Here 13 films with (100) faces are set out with their net spin moment per atom, work function and surface energy. None of these figures is measured: each was computed with PBEsol in VASP 6.6.1.

```
crystal       crystal structure    film  net moment per atom (μB)  work function (eV)  surface energy (J/m²)
Ti2Co(100)               I4/mmm  11.8 Å                      0.16                3.85                  2.615
Co4Ni(100)                 C2/m   3.5 Å                      1.54                4.64                  2.823
FeCoTe2(100)               Imm2   7.9 Å                      0.41                4.58                  0.798
Mn2Fe3(100)                C2/m  17.2 Å                      1.79                4.19                  3.295
Fe4Ni(100)                 C2/m  17.2 Å                      2.15                4.24                  3.107
CoPd(100)                  Pmmn   5.3 Å                      1.13                4.66                  2.137
CsMnP(100)               P4/nmm   7.6 Å                      0.73                2.42                  0.578
Co5Ru(100)                 C2/m  18.3 Å                      1.32                5.10                  2.601
FeCo8(100)               I4/mmm   3.7 Å                      1.84                4.46                  2.930
Ta2FeO6(100)           P4_2/mnm   9.6 Å                      0.44                5.25                  1.112
TiVNiGe(100)             Pmn2_1   6.3 Å                      0.26                4.47                  1.981
TiNbO4(100)               I-4m2   3.9 Å                      0.00                3.99                  0.615
CoNiCu(100)                I4mm   6.2 Å                      0.78                4.56                  2.498
```

The largest net spin moment per atom in the table belongs to Fe4Ni(100), at 2.15 μB, and the smallest to TiNbO4(100), at 0.00 μB. The surface energy and the net spin moment per atom broadly rise together: the crystals with a higher surface energy are, for the most part, those with a larger net spin moment per atom. Compare Ti2Co(100) with CsMnP(100). The surface energy of Ti2Co(100) is higher (2.615 J/m² against 0.578 J/m²), while its net spin moment per atom is smaller (0.16 μB against 0.73 μB). Compare Ti2Co(100) and Co5Ru(100). Their surface energies are nearly equal (2.615 J/m² and 2.601 J/m²), whereas the net spin moment per atom is 0.16 μB for the one and 1.32 μB for the other.